Density of states near the Fermi level and volume per atom of crystals of space group R-3m, a worked exercise

The density of states near the Fermi level and volume per atom of 14 crystals of space group R-3m appear in the table that follows. They come from calculations with vdW-DF-C09, carried out in SIESTA 5.4.2. The mean atomic mass is simply worked out from the formula, and so stands apart from the calculated values.

```
crystal     DOS within 0.2 eV of the Fermi level (states/eV per atom)  mean atomic mass (u)  volume per atom (Å³)
CrPC                                                            0.685                  31.7                 10.66
NiPt                                                            1.569                 126.9                 13.12
PtRh                                                            1.682                 149.0                 14.41
PtIr                                                            1.331                 193.7                 14.64
Ti4Cr2AlSn                                                      0.507                  55.1                 15.32
Hf5Al2C3                                                        0.243                  98.2                 15.64
MoCl                                                            1.034                  65.7                 16.99
MoS2                                                            0.349                  53.4                 17.01
In2Pd3                                                          0.389                 109.8                 17.08
Zn4SnS5                                                         0.112                  54.1                 17.61
GaInSe2                                                         0.279                  85.6                 23.87
Ga2Te3                                                          0.335                 104.4                 26.84
GaSb                                                            0.038                  95.7                 29.58
ZrTe2                                                           0.321                 115.5                 29.81
```

Of all the crystals listed, PtRh has the highest density of states near the Fermi level (1.682 states/eV per atom) and GaSb the lowest (0.038 states/eV per atom). Crystals with a larger volume per atom tend, on the whole, to have a lower density of states near the Fermi level. Compare In2Pd3 with Hf5Al2C3: In2Pd3 has the larger volume per atom, 17.08 Å³ as against 15.64 Å³, and yet its density of states near the Fermi level (0.389 states/eV per atom) is higher than that of Hf5Al2C3 (0.243 states/eV per atom).